None of the values in this table are measured. The band gap, work function, layer spacing and mean nearest-neighbour distance of these 6 sheets that contain oxygen come from r2SCAN+D3(BJ) calculations carried out in VASP.

| crystal | form | band gap (eV) | work function (eV) | layer spacing (Å) | mean nearest-neighbour distance (Å) |
|---|---|---|---|---|---|
| CuO2 | 2 layers | 0.0 | 7.86 | 3.9607 | 1.915 |
| TiBrO | 2 layers | 0.0 | 4.83 | 7.9343 | 2.210 |
| TiClO | 2 layers | 0.0 | 5.15 | 7.5730 | 2.123 |
| IrO2 | parallel, O over O | 0.0 | 6.71 | 4.6623 | 2.017 |
| In2O | parallel, In over O | 0.0 | 4.26 | 6.8006 | 2.412 |
| CoO2 | parallel, O over a deeper O | 0.0 | 8.09 | 4.3372 | 1.857 |

There is no crystal that breaks the pattern: the order by work function is the order by mean nearest-neighbour distance reversed. The largest mean nearest-neighbour distance in the table belongs to In2O, at 2.412 Å, and the smallest to CoO2, at 1.857 Å.